## Calculated net spin moment per atom and work function of single layers

The table below collects the net spin moment per atom and work function for 9 single layers. Every value comes from an r2SCAN calculation carried out in the unnamed code. The geometries come from an earlier relaxation with PBEsol and were kept as they were for the present calculations.

| crystal | net moment per atom (μB) | work function (eV) |
|---|---|---|
| MnFeCl4 | 1.500 | 5.3 |
| MnFeBr4 | 1.500 | 5.2 |
| CrNiS2Br2 | 0.543 | 5.7 |
| MnFeI4 | 1.500 | 5.0 |
| ReW2MoSe8 | 0.082 | 3.8 |
| TiPO3 | 0.200 | 4.3 |
| VNi3Te8 | 0.164 | 4.6 |
| ReW2MoSe4S4 | 0.080 | 3.9 |
| CoPd5Br2 | 0.545 | 5.3 |

The 3 crystals that contain iron have a mean net spin moment per atom of 1.500 μB, compared with 0.269 μB for the rest. A larger work function mostly goes together with a larger net spin moment per atom in this set, with some exceptions. One departure from this trend is CrNiS2Br2: its work function of 5.7 eV is larger than that of MnFeBr4 (5.2 eV), yet its net spin moment per atom, 0.543 μB, is smaller than the 1.500 μB of MnFeBr4. The same kind of departure appears when CoPd5Br2 is compared with MnFeI4. The work function of CoPd5Br2 is larger, at 5.3 eV versus 5.0 eV, while its net spin moment per atom is smaller, at 0.545 μB versus 1.500 μB.